We calculated energy above the bulk, layer spacing and band gap for 12 sheets that contain gallium with PBE+D3(BJ), using GPAW, and put the results in the table below.

```
crystal          form  energy above the bulk (J/m²)  layer spacing (Å)  band gap (eV)
GaCuSb2Se5   2 layers                          0.44            15.3692          0.000
NbGaSe2S2    2 layers                          0.43             5.8764          0.000
ScGaS3       2 layers                          0.56             9.0526          0.000
GaInSe3      2 layers                          0.43             9.5867          0.000
GaInTe2      3 layers                          0.31             8.5590          0.529
Ta2GaBiSe8   2 layers                          0.39             5.9503          0.569
Ga4Te2SeS    3 layers                          0.31             8.1312          0.897
Ga4In2Se3S3  2 layers                          0.30             8.0063          1.447
Ga8Se5S3     2 layers                          0.30             7.8925          1.683
Ga3SeS2      2 layers                          0.30             7.8212          1.763
Ga6SeS5      2 layers                          0.30             7.7716          1.862
GaTeCl       3 layers                          0.27             7.1662          2.189
```

Energy above the bulk and band gap mostly pull in opposite directions in this table. Ta2GaBiSe8 and GaInTe2 don't follow the trend. The energy above the bulk of Ta2GaBiSe8 is 0.39 J/m², that of GaInTe2 0.31 J/m², yet Ta2GaBiSe8 has the larger band gap: 0.569 eV against 0.529 eV.